The table below gives the formation energy, mean nearest-neighbour distance and maximum zone-centre phonon frequency without LO shift of 13 crystals of four elements, calculated with MACE-MPA-0 in MACE. It should be borne in mind that some of these crystals exist only on paper, as calculations such as these cannot establish whether each can be made.

```
crystal       structure  formation energy (eV/atom)  mean nearest-neighbour distance (Å)  max. phonon at Γ, no LO shift (cm⁻¹)
ZnSnPb2Te4         P2/m                      −0.312                               3.0866                                 111.8
CuAgSnBi           P3m1                       0.052                               2.7447                                 149.1
GaCd2CuTe4           Cm                      −0.360                               2.6913                                 180.9
Sr2Pb2As3Cl3         Cm                      −1.130                               2.8730                                 197.4
CsCaI2Cl         P4/mmm                      −1.972                               3.1730                                 230.3
Ag2Sb2Te3S3          Cm                      −0.037                               2.5935                                 310.7
NbMo2CN2             Pm                      −0.353                               2.0319                                 498.7
YGaIn2N4         I4/mmm                      −0.296                               2.1794                                 523.2
La2LuTaO7          Cmmm                      −3.472                               2.1603                                 707.4
Ca2TiRuO6          I4/m                      −2.609                               2.0611                                 760.3
LiScHf2O6          Pmm2                      −3.268                               2.0101                                 773.4
Ba3Ta2PbO9     P6_3/mmc                      −2.847                               2.1878                                 795.9
Si2GeSnO8           R3m                      −2.204                               1.6495                                1145.4
```

The formation energy and the maximum zone-centre phonon frequency without LO shift broadly move in opposite directions: entries whose formation energy is higher mostly have a maximum zone-centre phonon frequency without LO shift that is lower. YGaIn2N4 and Sr2Pb2As3Cl3 illustrate an exception: the formation energy of YGaIn2N4 (−0.296 eV/atom) is higher than that of Sr2Pb2As3Cl3 (−1.130 eV/atom), but the maximum zone-centre phonon frequency without LO shift of YGaIn2N4 (523.2 cm⁻¹) is higher than that of Sr2Pb2As3Cl3 (197.4 cm⁻¹).

If the table is divided according to whether the crystals contain oxygen, the 5 that do have a mean formation energy of −2.880 eV/atom and the rest −0.551 eV/atom. At 0.052 eV/atom, the formation energy of CuAgSnBi exceeds that of every other entry, and at −3.472 eV/atom, the formation energy of La2LuTaO7 is below all the rest.